**Crystals that contain cadmium, calculated Fermi velocity, volume per atom and net spin moment per atom**

The table lists the Fermi velocity, volume per atom and net spin moment per atom of 6 crystals that contain cadmium, calculated with PBEsol in VASP 6.6.1.

| crystal | structure | mean Fermi velocity (×10⁵ m/s) | volume per atom (Å³) | net moment per atom (μB) |
|---|---|---|---|---|
| VCd2Ge | P4/mmm | 3.19 | 17.7 | 0.49 |
| CdCoS2 | R3m | 3.07 | 19.5 | 0.45 |
| CdNiPd2 | Pmm2 | 2.67 | 14.6 | 0.10 |
| EuCd | R-3m | 2.44 | 29.8 | 3.77 |
| ErYZnCd | F-43m | 1.59 | 23.6 | 0.62 |
| PrCdHg2 | Heusler | 1.30 | 23.3 | 0.57 |

The net spin moment per atom ranges from 0.10 μB for CdNiPd2 to 3.77 μB for EuCd. A larger net spin moment per atom tends to accompany a larger volume per atom, though not in every case. Although VCd2Ge has a larger net spin moment per atom than CdCoS2 (0.49 μB and 0.45 μB), its volume per atom of 17.7 Å³ is smaller than the 19.5 Å³ of CdCoS2.